This table covers 6 crystals of space group I-4. Their elastic constant C11, elastic constant C12 and formation energy were calculated with PET-OMAD-S using UPET 0.3.1.

| crystal | C11 (GPa) | C12 (GPa) | formation energy (eV/atom) |
|---|---|---|---|
| GaAuSnS4 | 49.02 | 24 | -0.38 |
| AlTlHgTe4 | 39.42 | 25 | -0.21 |
| InCuSn2P4 | 97.06 | 58 | -0.11 |
| VZn2InAs4 | 81.82 | 58 | -0.02 |
| GaCuBTe4 | 70.06 | 45 | 0.02 |
| SiSnPb2P4 | 105.56 | 60 | 0.08 |

The elastic constant C12 and the elastic constant C11 mostly rise together in this table. Compared with GaAuSnS4, AlTlHgTe4 has a higher elastic constant C12, 25 GPa against 24 GPa. Even so, its elastic constant C11 of 39.42 GPa is lower than that of GaAuSnS4, 49.02 GPa. Between AlTlHgTe4, at 39.42 GPa, and SiSnPb2P4, at 105.56 GPa, lie all other elastic constants C11 of the table.

As with all calculations of this kind, the results do not show whether each crystal can be made, and some exist only on paper.